## Calculated band gap, lattice parameter a and formation energy for crystals of space group I4/m that contain tungsten

The numbers in this table are calculated, not measured: band gap, lattice parameter a and formation energy for 11 crystals of space group I4/m that contain tungsten, from r2SCAN runs in the unnamed plane-wave code. Mean atomic mass comes straight from the formula, not from the calculations.

| crystal | band gap (eV) | a (Å) | mean atomic mass (u) | formation energy (eV/atom) |
|---|---|---|---|---|
| Pt4W | 0.0 | 6.25 | 193 | -0.28 |
| Pd4W | 0.0 | 6.22 | 122 | -0.08 |
| Ru4W | 0.0 | 6.06 | 118 | 0.06 |
| Cu4W | 0.0 | 5.65 | 88 | 0.40 |
| Ni4W | 0.0 | 5.68 | 84 | -0.06 |
| CaWPb2O6 | 2.4 | 5.79 | 73 | -2.15 |
| Ba2CaWO6 | 3.3 | 5.93 | 59 | -3.07 |
| Sr2CdWO6 | 3.6 | 5.72 | 57 | -2.62 |
| MgCd2WO6 | 2.4 | 5.47 | 53 | -2.02 |
| Sr2MgWO6 | 3.5 | 5.57 | 48 | -3.02 |
| MgZn2WO6 | 2.2 | 5.43 | 43 | -1.92 |

In most cases the crystal with the higher mean atomic mass also has the larger lattice parameter a. Not every pair follows it. For Cu4W the mean atomic mass is 88 u and for Ba2CaWO6 it is 59 u, but the lattice parameter a of Cu4W (5.65 Å) is smaller than that of Ba2CaWO6 (5.93 Å). Where only one element changes down a group, the lattice parameter a goes up every time: Ni4W 5.68 Å, Pd4W 6.22 Å, Pt4W 6.25 Å. The lattice parameter a of Pt4W is largest in the table at 6.25 Å, while that of MgZn2WO6 is smallest at 5.43 Å.